Using r2SCAN in VASP, we calculated the distance to the site's neighbours and maximum gap near the Fermi level of 15 point defects in crystals that contain zirconium, which the table below summarizes.

| crystal | crystal structure | defect | mean distance to neighbours (Å) | max. gap near the Fermi level (eV) |
|---|---|---|---|---|
| ZrO2 | P4_2/nmc | Ta-doped, cell of 24 atoms | 2.003 | 4.0 |
| ZrHf3O8 | P-4m2 | 8.33% Ta | 2.007 | 3.9 |
| Sr2ZrSnO6 | I4/m | 16.7% N | 2.118 | 3.3 |
| Ba2ZrTiO6 | Fm-3m | Hf-doped, cell of 40 atoms | 2.089 | 2.8 |
| Sr2ZrTiO6 | I4/m | 4.17% N | 2.057 | 2.2 |
| Zr3HfO8 | Pmm2 | V-doped, cell of 24 atoms | 1.855 | 1.7 |
| Zr3N2O3 | Cmc2_1 | 25% C | 2.221 | 1.7 |
| Zr3N4 | Fd-3m | 16.7% Al | 1.988 | 1.2 |
| ZrCoSb | half-Heusler | Sn-doped, cell of 24 atoms | 2.654 | 1.1 |
| ZrSe2 | P2_1/c | N-doped, cell of 24 atoms | 2.293 | 1.0 |
| Ba2ZrPbO6 | I4/m | 8.33% N | 2.189 | 0.9 |
| ZrC | P6_3mc | Al-doped, cell of 36 atoms | 2.099 | 0.9 |
| ScZrAgS4 | Imma | O-doped, cell of 28 atoms | 2.298 | 0.9 |
| ZrSn2S6 | – | 5.56% P, sheet | 2.640 | 0.8 |
| ZrPtSe2S2 | – | 25% Cl, sheet | 2.849 | 0.4 |

ZrPtSe2S2 with 25% Cl has the largest distance to the site's neighbours in the table, and V-doped Zr3HfO8 has the smallest distance to the site's neighbours. Where the maximum gap near the Fermi level is larger, the distance to the site's neighbours is usually smaller. The trend does not hold for Sr2ZrSnO6 with 16.7% N and Zr3N4 with 16.7% Al. Although the maximum gap near the Fermi level of Sr2ZrSnO6 with 16.7% N is larger (3.3 eV compared with 1.2 eV), its distance to the site's neighbours is larger, at 2.118 Å against 1.988 Å. Separating the 3 crystals that contain sulfur from the rest gives a mean distance to the site's neighbours of 2.596 Å for this group and 2.131 Å for the remainder.